**Calculated ionisation energy and mean nearest-neighbour distance of sheets that contain sulfur**

Calculations with r2SCAN+D3(BJ) in VASP provided the ionisation energy and mean nearest-neighbour distance for the 10 sheets that contain sulfur in the following table.

```
crystal,form,ionisation energy (eV),mean nearest-neighbour distance (Å)
Hf4TiSnS12,single layer,6.698,2.50
Pt2SnS6,2 layers,6.477,2.41
Sn3Se3S2O,single layer,6.470,2.42
HfTiS4,2 layers,6.402,2.45
GaS,"parallel, S over S",6.274,2.33
HfSn2Se5S,single layer,6.271,2.65
InS,3 layers,6.223,2.52
TiS2,2 layers,6.051,2.42
MnS2,2 layers,5.892,2.20
Mo2TeS3,2 layers,5.282,2.45
```

Of all entries, Hf4TiSnS12 has the highest ionisation energy (6.698 eV) and Mo2TeS3 the lowest (5.282 eV). Sorting the entries by mean nearest-neighbour distance gives no recognizable pattern in the ionisation energy.